Here we compare density of states near the Fermi level and Fermi velocity for 18 crystals of three elements. The values come from calculations with PBE, run in GPAW. One column is different. The mean atomic mass comes from the formula, not from the calculations.

| crystal | structure | mean atomic mass (u) | DOS within 0.2 eV of the Fermi level (states/eV per atom) | mean Fermi velocity (×10⁵ m/s) |
|---|---|---|---|---|
| InCu2Au | F-43m | 110 | 0.265 | 13.09 |
| LiMg2Pd | Heusler | 40 | 0.406 | 8.30 |
| Na2InTl | F-43m | 91 | 0.305 | 7.08 |
| CaZrAs2 | R-3m | 70 | 0.170 | 5.80 |
| BaGaCu2 | R-3m | 84 | 0.514 | 5.78 |
| NbMoN2 | R-3m | 54 | 0.675 | 5.37 |
| PtIrW2 | Pmm2 | 189 | 0.511 | 5.18 |
| TiBeB | P-6m2 | 23 | 0.399 | 4.81 |
| TiWGe2 | P4mm | 94 | 0.530 | 4.71 |
| TiVC2 | P-6m2 | 31 | 0.479 | 4.24 |
| ZrNbC | R3m | 65 | 0.685 | 3.75 |
| NiPtW2 | Pmmm | 155 | 0.750 | 3.62 |
| FeCoPt2 | Heusler | 126 | 1.343 | 2.61 |
| TiAlIr | P3m1 | 89 | 1.040 | 2.57 |
| Sr2LaIn | Heusler | 107 | 1.561 | 2.31 |
| TiCrC | R3m | 37 | 0.851 | 2.29 |
| TiVP2 | Imm2 | 40 | 0.915 | 1.80 |
| NaLiO2 | P4/mmm | 15 | 2.151 | 1.13 |

At the top of the range is InCu2Au, with the highest Fermi velocity: 13.09 ×10⁵ m/s. At the bottom is NaLiO2, with 1.13 ×10⁵ m/s. Crystals with a higher density of states near the Fermi level mostly have a lower Fermi velocity. The trend is not strict. NbMoN2 goes against this. Its density of states near the Fermi level is higher than that of TiVC2, 0.675 states/eV per atom against 0.479 states/eV per atom. Yet its Fermi velocity is higher: 5.37 ×10⁵ m/s against 4.24 ×10⁵ m/s. This is not the only exception. BaGaCu2 has a higher density of states near the Fermi level than TiBeB, at 0.514 states/eV per atom against 0.399 states/eV per atom. But the Fermi velocity of BaGaCu2 is higher than that of TiBeB: 5.78 ×10⁵ m/s compared with 4.81 ×10⁵ m/s. Group the crystals by whether they contain indium. There are 3 that do, with a mean Fermi velocity of 7.49 ×10⁵ m/s. The others have a mean of 4.13 ×10⁵ m/s.